Here we compare 19 crystals of space group I-4m2. For each one the table gives the elastic constant C12 and elastic constant C13. The values come from LDA calculations in GPAW.

| crystal | C12 (GPa) | C13 (GPa) |
|---|---|---|
| MgHg2Te3 | 26.9 | 38 |
| ZnHg2Te3 | 29.2 | 43 |
| In3SbAs2 | 27.9 | 45 |
| GaIn2SbAs2 | 30.3 | 47 |
| Si2Ge3Sn | 25.9 | 51 |
| Al2GaSbAs2 | 27.8 | 51 |
| Al3SbAs2 | 29.1 | 52 |
| MgZn2Se3 | 32.2 | 54 |
| AlGa2SbP2 | 32.1 | 57 |
| AlIn2AsP2 | 35.1 | 58 |
| Al2InAs2P | 34.7 | 58 |
| Al2GaAs2P | 33.7 | 61 |
| CdHg2S3 | 45.0 | 61 |
| In2BAsP2 | 56.4 | 67 |
| Al2BAs2P | 33.9 | 68 |
| Zn2CdS3 | 42.6 | 69 |
| Be2CdS3 | 37.8 | 71 |
| ScTaO4 | 108.0 | 132 |
| HfGeO4 | 112.1 | 154 |

As a rule, a higher elastic constant C13 comes with a higher elastic constant C12. The rule is a tendency, not a law. An exception is Si2Ge3Sn against ZnHg2Te3: Si2Ge3Sn has the higher elastic constant C13 of the two (51 GPa against 43 GPa), yet its elastic constant C12 of 25.9 GPa is lower than that of ZnHg2Te3 (29.2 GPa). Be2CdS3 and In2BAsP2 give one more counterexample. Here Be2CdS3 has the higher elastic constant C13: 71 GPa versus 67 GPa. But the elastic constant C12 of Be2CdS3 is 37.8 GPa, and that value is lower than the 56.4 GPa of In2BAsP2. HfGeO4 has the highest elastic constant C13 in the table, at 154 GPa. MgHg2Te3 has the lowest, at 38 GPa.

We cannot tell from these calculations whether all the crystals can be made. Some of them are so far only on paper.